This memo covers 18 crystals that contain indium. Their formation energy and volume per atom were calculated with GPAW using PBE+D3(BJ), and the results are tabulated below.

```
crystal               formation energy (eV/atom)  volume per atom (Å³)
GaIn3Te2S2 (P3m1)                         -0.422                  29.2
GaInSeS (Cm)                              -0.582                  25.3
InSb (P4/nmm)                              0.016                  27.3
Ba2InAuCl8 (P4mm)                         -1.629                  28.9
InSb3Te3Se3 (Pm)                          -0.227                  28.3
AlGa9In2Se3S9 (P31m)                      -0.678                  23.3
In3SbAsP (Cm)                             -0.131                  29.3
Cs2InAgCl6 (Fm-3m)                        -1.537                  29.0
GaIn2Se3 (Cm)                             -0.499                  27.5
GaIn3Se4 (P1)                             -0.484                  25.0
GaInS2 (P-6m2)                            -0.650                  23.9
In2Se2S (Cm)                              -0.547                  25.0
InTe (C2/m)                               -0.273                  30.2
Ga5In3Te3Se5 (P3m1)                       -0.403                  28.2
Ga5InAs6 (P3m1)                           -0.255                  24.0
In4SeS3 (P-3m1)                           -0.573                  26.9
In4SeS3 (P-6m2)                           -0.573                  26.9
In2PN (P3m1)                               0.078                  20.3
```

In2PN shows the highest formation energy in the table, at 0.078 eV/atom, whilst Ba2InAuCl8 shows the lowest, at -1.629 eV/atom. The volume per atom shows no clear dependence on the formation energy in these results.